Table of effective hole mass, effective electron mass, band gap and density for crystals of space group P-4m2

This page collects calculated effective hole mass, effective electron mass, band gap and density for 14 crystals of space group P-4m2. The calculations used PBE in VASP.

```
crystal	hole mass (mₑ)	electron mass (mₑ)	band gap (eV)	density (g/cm³)
KLiZrN2	1.14	0.614	1.961	3.070
Na2MnZnP2	0.39	0.476	0.776	3.382
Tl2Cd2I3Cl3	0.52	0.400	0.757	4.852
HfSiO4	3.81	0.338	2.240	7.213
ScInN2	1.16	0.265	1.199	5.081
Na2MnZnSb2	0.21	0.216	0.374	4.629
Hf3TiS8	0.30	0.200	0.369	5.830
Na2MnZnAs2	0.30	0.194	0.447	4.256
Zr2HfTiS8	0.30	0.183	0.360	4.574
Rb2Cd2I3Cl3	0.63	0.168	0.353	3.998
MgHgS2	0.36	0.151	1.078	4.820
Ga4P3N	0.17	0.082	0.507	4.380
ZnCdSe2	0.17	0.069	0.692	5.247
Al6BiSb5	0.13	0.059	0.904	4.412
```

The effective electron mass tends to follow the effective hole mass. Higher values of one mostly come with higher values of the other. Rb2Cd2I3Cl3 and Na2MnZnSb2 go against this tendency. Rb2Cd2I3Cl3 has the larger effective hole mass (0.63 mₑ against 0.21 mₑ), but its effective electron mass is smaller (0.168 mₑ against 0.216 mₑ).

Of all entries, KLiZrN2 has the largest effective electron mass, 0.614 mₑ. Al6BiSb5 has the smallest one, 0.059 mₑ. The effective electron mass goes up and down along Na2MnZnP2 0.476 mₑ, Na2MnZnAs2 0.194 mₑ, Na2MnZnSb2 0.216 mₑ. Compare KLiZrN2 and ScInN2. The effective hole mass is almost equal (1.14 mₑ and 1.16 mₑ). The effective electron mass is clearly different (0.614 mₑ and 0.265 mₑ).

Expect PBE volumes to be slightly larger than measured values. That makes the densities slightly too low.